### Computed maximum atomic spin moment and density of states near the Fermi level for crystals of three elements

Using PySCF, the maximum atomic spin moment and density of states near the Fermi level of 8 crystals of three elements were calculated with revPBE. The results are tabulated below. The calculations were performed on structures relaxed in advance with PBEsol. No calculation is involved in the mean atomic mass, which is fixed by the formula.

| crystal | structure | mean atomic mass (u) | max. spin moment of an atom (μB) | DOS within 0.2 eV of the Fermi level (states/eV per atom) |
|---|---|---|---|---|
| TbZn2Ga | Heusler | 90 | 6.495 | 1.275 |
| CoMoSi | half-Heusler | 61 | 0.463 | 1.232 |
| GdNi3B | Pm-3m | 69 | 7.031 | 0.942 |
| Fe2Co3Ni3 | P-4m2 | 58 | 2.871 | 0.700 |
| GdPd3B | Pm-3m | 97 | 7.057 | 0.692 |
| GdRh3B | Pm-3m | 95 | 7.038 | 0.682 |
| MnMo3P4 | P-6m2 | 58 | 0.984 | 0.477 |
| Gd2AuSn4 | P-4m2 | 141 | 7.120 | 0.438 |

Where the mean atomic mass is higher, the maximum atomic spin moment is usually larger too. Not all crystals follow this pattern. For CoMoSi, the mean atomic mass is 61 u and thus higher than the 58 u of Fe2Co3Ni3, while the maximum atomic spin moment of CoMoSi (0.463 μB) is smaller than that of Fe2Co3Ni3 (2.871 μB).

Among the listed crystals, 4 contain gadolinium. Their mean maximum atomic spin moment is 7.062 μB, compared with 2.703 μB for the rest. The maximum atomic spin moment ranges from 0.463 μB for CoMoSi to 7.120 μB for Gd2AuSn4.